**Computed minimum direct gaps for crystals of three elements**

For 11 crystals of three elements, the following table gives the minimum direct gaps as calculated with r2SCAN in Quantum ESPRESSO 7.5. The structures used here come from an earlier relaxation with LDA. Unlike the other columns, the mean atomic mass needs no calculation: it comes straight from the formula.

| crystal | minimum direct gap (eV) | mean atomic mass (u) |
|---|---|---|
| Zr2HfO6 (Immm) | 4.2 | 50.8 |
| Ta3VO10 (Pm) | 2.0 | 53.8 |
| HfTiO4 (Pc) | 3.6 | 48.4 |
| BaTiO3 (Amm2) | 2.8 | 46.6 |
| MgZnO2 (Cmmm) | 2.7 | 30.4 |
| BaClF (half-Heusler) | 6.8 | 63.9 |
| BaZrO3 (cubic perovskite) | 4.0 | 55.3 |
| TiSi3C4 (P3m1) | 1.4 | 22.5 |
| Na3ICl2 (P-6m2) | 3.3 | 44.5 |
| Rb3ICl2 (P-6m2) | 4.1 | 75.7 |
| MgZn2O3 (P3m1) | 1.9 | 33.8 |

If you sort the crystals by mean atomic mass, the minimum direct gap generally climbs along with it, if not at every single step. Ta3VO10 goes against this: its mean atomic mass is higher than that of Na3ICl2 (53.8 u against 44.5 u), yet its minimum direct gap is smaller (2.0 eV against 3.3 eV). Of all the crystals in the table, BaClF has the largest minimum direct gap at 6.8 eV, while TiSi3C4 has the smallest minimum direct gap at 1.4 eV.